Using the unnamed code with PBE, we computed the volume per atom and density of 10 crystals that contain boron, and the table reports the results. The mean atomic mass needs no calculation, since it follows from the chemical formula alone.

```
crystal     structure  volume per atom (Å³)  density (g/cm³)  mean atomic mass (u)
Sc3B2Sb        P4/mmm                  27.0             2.85                    46
SrB2             Cmmm                  16.5             3.66                    36
Be3B2Se        P6/mmm                  10.0             3.52                    21
Ga2BSb3        P4/mmm                  24.8             5.75                    86
Ca2B5          P6/mmm                  19.7             1.61                    19
Sc3BN2           P6mm                  13.0             3.70                    29
Pd4B           P4/mmm                  18.9             7.65                    87
BeB            P6/mmm                   8.4             1.95                    10
PdB3           P6/mmm                   8.9             6.47                    35
AlBN2    chalcopyrite                   8.1             3.38                    16
```

In general, the volume per atom is larger where the mean atomic mass is higher, with some exceptions. An example that departs from the trend is PdB3. Its mean atomic mass of 35 u lies above the 19 u of Ca2B5, yet its volume per atom is smaller: 8.9 Å³ against 19.7 Å³. The largest volume per atom in the table belongs to Sc3B2Sb (27.0 Å³), and the smallest to AlBN2 (8.1 Å³).